This page lists the band gap, electron affinity and ionisation energy of 11 films that contain phosphorus. I calculated all values with LAK in VASP. All structures come from an earlier relaxation with PBEsol.

```
crystal         crystal structure                     film  band gap (eV)  electron affinity (eV)  ionisation energy (eV)
Al2GaSbP2(010)                  –  12 Å, Sb at the surface          0.522                   3.783                     4.3
Ga2InSb2P(100)              I-4m2                    8.5 Å          0.536                   4.055                     4.6
BP(110)                         –   10 Å, P at the surface          0.952                   4.945                     5.9
B3AsP2(110)                     –  10 Å, As at the surface          0.954                   4.540                     5.5
BaP2C(10-10)                 R-3m                    9.0 Å          1.056                   3.614                     4.7
BaPCl(010)                     Cc                    4.7 Å          1.746                   2.177                     3.9
InP(110)                        –    8 Å, P at the surface          1.836                   3.779                     5.6
AgPS3(010)                   C2/m                   10.1 Å          1.861                   3.732                     5.6
AlP(10-10)               wurtzite                    6.7 Å          2.398                   3.737                     6.1
Si4PN3O2(110)                   –    9 Å, P at the surface          2.439                   3.649                     6.1
Na2PS3(110)                  C2/m                   16.7 Å          3.483                   1.861                     5.3
```

Sorting by band gap puts the crystals roughly, but not exactly, in order of falling electron affinity. One case against the trend: for AlP(10-10) the band gap is 2.398 eV and the electron affinity is 3.737 eV, for BaP2C(10-10) the band gap is 1.056 eV and the electron affinity is 3.614 eV. The larger band gap here comes with the larger electron affinity.